Crystals of three elements: volumes per atom

The volumes per atom given here for 12 crystals of three elements come from MACE-MPA-0 calculations in MACE. Unlike the other columns, the mean atomic mass comes from the formula alone.

```
crystal,structure,volume per atom (Å³),mean atomic mass (u)
Nb6AuPt,Pm-3,17.679,119
TaTl3S4,I-43m,29.215,115
HfMoSi,Pnma,16.502,101
Hf4CN3,Pmmm,11.784,96
Fe5Ni4Pt3,Pm,12.784,92
ScBiO3,cubic perovskite,13.649,60
HfSiO4,P-42_1m,10.123,45
Al3BiO6,Cm,12.113,39
HfTi3O8,Immm,11.181,38
ZnNi2O4,I4_1/a,10.215,35
MgCuO2,P4/mmm,9.570,30
LiPN2,I-42d,9.534,16
```

The volume per atom is largest for TaTl3S4 and smallest for LiPN2, at 29.215 Å³ and 9.534 Å³. Where the volume per atom is larger, the mean atomic mass is mostly higher as well. ScBiO3 is an exception: its volume per atom is larger than that of Hf4CN3 (13.649 Å³ against 11.784 Å³), yet its mean atomic mass is lower (60 u against 96 u). Another exception concerns HfTi3O8, whose volume per atom of 11.181 Å³ is larger than the 10.123 Å³ of HfSiO4, but whose mean atomic mass of 38 u is lower than the 45 u of HfSiO4. Crystals that contain oxygen (6 in the table) average 11.142 Å³ in volume per atom, the remaining ones 16.250 Å³.